The table below lists the electron affinity, ionisation energy and minimum direct gap of 13 films that contain oxygen, all calculated with HSE06 in VASP. The crystal structures were relaxed beforehand with LDA, not with the method used for these values.

```
crystal            crystal structure                    film  electron affinity (eV)  ionisation energy (eV)  minimum direct gap (eV)
BaSrCuBrO2(11-20)                R3m                   8.2 Å                    1.29                   4.167                     2.89
ScInCu2O4(010)                  C2/m                   8.1 Å                    3.00                   4.947                     1.95
Zr2Hf3O10(100)                     –  9 Å, Zr at the surface                    1.49                   5.962                     4.47
CeO2(100)                   I4_1/amd                   8.5 Å                    2.62                   6.115                     3.50
CdO(110)                 zinc blende                  10.6 Å                    5.09                   6.570                     1.48
Hf3Ti2O10(100)                     –  9 Å, Ti at the surface                    3.59                   6.710                     3.13
BaBiClO2(100)                   Cmcm                  11.6 Å                    3.72                   6.774                     3.05
TiO2(001)                   I4_1/amd                  14.2 Å                    4.26                   7.085                     3.19
InGaZnO4(11-20)                  R3m                   6.6 Å                    4.05                   7.338                     3.40
KNO3(010)                       Pnma                   7.9 Å                    3.06                   7.540                     4.48
SiSe2O6(010)                  P2_1/c                   6.5 Å                    4.07                   7.864                     3.80
NbAlO4(010)                     Cmmm                   9.7 Å                    5.23                   8.121                     2.89
GeO2(0001)                    P3_121                   7.5 Å                    4.84                   9.494                     4.69
```

There is a general tendency for the electron affinity to be larger when the ionisation energy is higher, but it is a tendency, not a strict rule. Compare KNO3(010) with CdO(110). Although KNO3(010) has the higher ionisation energy, 7.540 eV against 6.570 eV, its electron affinity of 3.06 eV is smaller than that of CdO(110), 5.09 eV. If you sort by electron affinity, NbAlO4(010) comes out on top with 5.23 eV and BaSrCuBrO2(11-20) at the bottom with 1.29 eV.